# Calculated minimum direct gap, mean nearest-neighbour distance and density for crystals of space group P4/mmm

Here we have 8 crystals of space group P4/mmm, and for each one the table lists the minimum direct gap, mean nearest-neighbour distance and density, which we calculated with LDA in SIESTA 5.4.2.

<table>
<tr><th>crystal</th><th>minimum direct gap (eV)</th><th>mean nearest-neighbour distance (Å)</th><th>density (g/cm³)</th></tr>
<tr><td>NaLiCl2</td><td>5.6</td><td>2.6375</td><td>2.28</td></tr>
<tr><td>AlTlF4</td><td>4.2</td><td>1.9634</td><td>6.41</td></tr>
<tr><td>Mg2ZnCdO4</td><td>2.5</td><td>2.1744</td><td>5.86</td></tr>
<tr><td>ZrHf2Pb3O9</td><td>2.4</td><td>2.2128</td><td>9.78</td></tr>
<tr><td>GaAlN2</td><td>2.2</td><td>2.0566</td><td>5.95</td></tr>
<tr><td>ZrSn3O6</td><td>1.7</td><td>2.1930</td><td>6.67</td></tr>
<tr><td>Cs2TaNbO6</td><td>1.2</td><td>2.1972</td><td>7.86</td></tr>
<tr><td>GaPb2SbO6</td><td>0.4</td><td>2.1050</td><td>9.43</td></tr>
</table>

Now compare density with minimum direct gap: crystals with a higher density mostly have a smaller minimum direct gap. If you compare ZrHf2Pb3O9 with ZrSn3O6, it goes against the trend. ZrHf2Pb3O9 has the higher density (9.78 g/cm³ against 6.67 g/cm³), and still its minimum direct gap (2.4 eV) is larger than that of ZrSn3O6 (1.7 eV).

One thing to keep in mind: LDA volumes usually run slightly small, which pushes the densities slightly high.